## Films that contain tin: surface energy, electron affinity and mean nearest-neighbour distance

The table lists the surface energy, electron affinity and mean nearest-neighbour distance of 10 films that contain tin, calculated with PBEsol in the unnamed code.

| crystal | crystal structure | film | surface energy (J/m²) | electron affinity (eV) | mean nearest-neighbour distance (Å) |
|---|---|---|---|---|---|
| SnPb4Se5(010) | R-3m | 8.6 Å | 0.4 | 3.75 | 2.8265 |
| GeSn3C2(11-20) | P3m1 | 7.5 Å | 0.9 | 4.19 | 2.2274 |
| Ge2SnTe2Se(010) | Cm | 10.4 Å | 0.4 | 4.20 | 2.6910 |
| Ba2SnPbO6(100) | I4/m | 5.9 Å | 0.8 | 4.24 | 2.1376 |
| Ge2Sn3C(11-20) | P3m1 | 8.1 Å | 0.6 | 4.27 | 2.4013 |
| ZnSnAsP(010) | Cc | 8.1 Å | 0.7 | 4.49 | 2.4055 |
| ZnSnSbAs(11-20) | R3m | 10.6 Å | 0.5 | 4.49 | 2.5469 |
| CdSnO3(11-20) | R3c | 5.5 Å | 1.1 | 5.40 | 2.0528 |
| SnSiO4(110) | C222_1 | 10.2 Å | 0.4 | 5.83 | 1.6949 |
| SnO2(110) | Pbcn | 11.0 Å | 1.3 | 6.06 | 2.0222 |

Among these crystals, the mean nearest-neighbour distance is largest for SnPb4Se5(010) (2.8265 Å) and smallest for SnSiO4(110) (1.6949 Å). Crystals with a larger electron affinity mostly have a smaller mean nearest-neighbour distance. The tendency does not hold for ZnSnSbAs(11-20) and GeSn3C2(11-20). Although the electron affinity of ZnSnSbAs(11-20) is larger (4.49 eV against 4.19 eV), its mean nearest-neighbour distance is larger (2.5469 Å against 2.2274 Å). A similar electron affinity does not mean a similar mean nearest-neighbour distance here: Ge2SnTe2Se(010) and Ba2SnPbO6(100) have 4.20 eV and 4.24 eV, but 2.6910 Å and 2.1376 Å.